Calculations with HSE06@PBE in GPAW give the band gaps of the 15 crystals that contain sodium shown in the table. Before these calculations, the structures were relaxed with PBE. The mean atomic mass follows directly from the composition and is not a result of the calculations.

\begin{tabular}{lrrr}
\hline
crystal & structure & band gap (eV) & mean atomic mass (u) \\
\hline
Na2Bi2Te3Se & Imm2 & 0.847 & 115.7 \\
NaSbTeSe & R3m & 1.271 & 87.8 \\
NaLiTa2Se6 & R3 & 1.404 & 86.6 \\
NaSnIBr2 & P4/mmm & 0.580 & 85.7 \\
Na3SbSe4 & I-43m & 1.861 & 63.3 \\
Na3SrYSe4 & P-43m & 3.218 & 62.4 \\
K2NaInAs2 & Ibam & 1.173 & 61.0 \\
Cs2Na2Sb2O5 & Cm & 3.743 & 57.8 \\
Na2SeO & P31m & 1.780 & 35.2 \\
Na2SeO & P-6m2 & 1.333 & 35.2 \\
Na3LiBrCl3 & R3m & 5.699 & 32.8 \\
Rb3NaMg4F12 & Im-3m & 8.841 & 30.2 \\
K2NaAlF6 & Fm-3m & 9.079 & 24.2 \\
NaAlSiO4 & P6\_3 & 5.713 & 20.3 \\
NaLiH2 & P4/mmm & 4.711 & 8.0 \\
\hline
\end{tabular}

The band gap broadly runs against the mean atomic mass: crystals whose mean atomic mass is higher mostly have a smaller band gap. The tendency does not hold for Na3SrYSe4 and Na2SeO (P-6m2): the mean atomic mass of Na3SrYSe4 is higher (62.4 u against 35.2 u), while its band gap is larger (3.218 eV against 1.333 eV). The tendency likewise fails for NaLiTa2Se6 and K2NaInAs2, since NaLiTa2Se6 combines the higher mean atomic mass, 86.6 u against 61.0 u, with a larger band gap, 1.404 eV against 1.173 eV. Of the crystals listed, K2NaAlF6 has the largest band gap (9.079 eV) and NaSnIBr2 the smallest band gap (0.580 eV).